Calculated formation energy, volume per atom and density of crystals of space group Cmcm

Listed are 10 crystals of space group Cmcm and their formation energy, volume per atom and density. The calculations used PET-OMAD-S and were carried out in UPET 0.3.1. The mean atomic mass is not a calculated result. It follows from the chemical formula.

```
crystal   formation energy (eV/atom)  mean atomic mass (u)  volume per atom (Å³)  density (g/cm³)
MgTiH3                       −0.2523                 15.04                  8.81              2.8
TiB                          −0.8902                 29.34                 10.40              4.7
YVAl6                        −0.1998                 37.72                 16.67              3.8
MgHfH3                       −0.2422                 41.16                  9.94              6.9
NbGe2                        −0.3017                 79.39                 16.23              8.1
CaSn                         −0.7038                 79.39                 29.30              4.5
WC                            0.3408                 97.93                 11.16             14.6
RbAg2I3                      −0.7442                113.65                 37.33              5.1
Pt6Si2Ge                     −0.6299                144.36                 15.65             15.3
CaBi2                        −0.6004                152.68                 29.77              8.5
```

As a rule here, the mean atomic mass is higher in crystals whose volume per atom is larger. YVAl6 and WC go against this. Although YVAl6 has the larger volume per atom of the two (16.67 Å³ and 11.16 Å³), its mean atomic mass of 37.72 u is lower than the 97.93 u of WC. The volume per atom ranges from 8.81 Å³ for MgTiH3 to 37.33 Å³ for RbAg2I3.